Volume per atom and longitudinal speed of sound for a set of crystals of four elements

The table below lists the volume per atom and longitudinal speed of sound of 10 crystals of four elements, as calculated with MACE-MPA-0 in MACE.

| crystal | volume per atom (Å³) | longitudinal speed of sound (km/s) |
|---|---|---|
| YNbSi2O8 (I-4m2) | 11.54 | 8.01 |
| Si6GeSnC4 (P1) | 14.04 | 7.14 |
| Nb2MoCN2 (I4/mmm) | 11.23 | 6.91 |
| BPSO3 (P1) | 13.31 | 6.78 |
| Zr2Hf2GeO10 (R-3m) | 10.80 | 6.66 |
| BaNbSbO6 (P312) | 16.51 | 5.02 |
| MgZn3Cd4O8 (P1) | 14.47 | 5.00 |
| KLi2PS4 (I-42m) | 21.88 | 4.97 |
| Al4As3PO16 (I-4) | 17.22 | 4.41 |
| Zn4TeSe2S (P3m1) | 24.27 | 4.11 |

With 8.01 km/s, YNbSi2O8 shows the highest longitudinal speed of sound of the set, while Zn4TeSe2S, with 4.11 km/s, shows the lowest. Crystals with a larger volume per atom tend, on the whole, to have a lower longitudinal speed of sound. An exception is Si6GeSnC4 compared with Zr2Hf2GeO10: its volume per atom is larger, 14.04 Å³ against 10.80 Å³, yet its longitudinal speed of sound, 7.14 km/s, is higher than the 6.66 km/s of Zr2Hf2GeO10.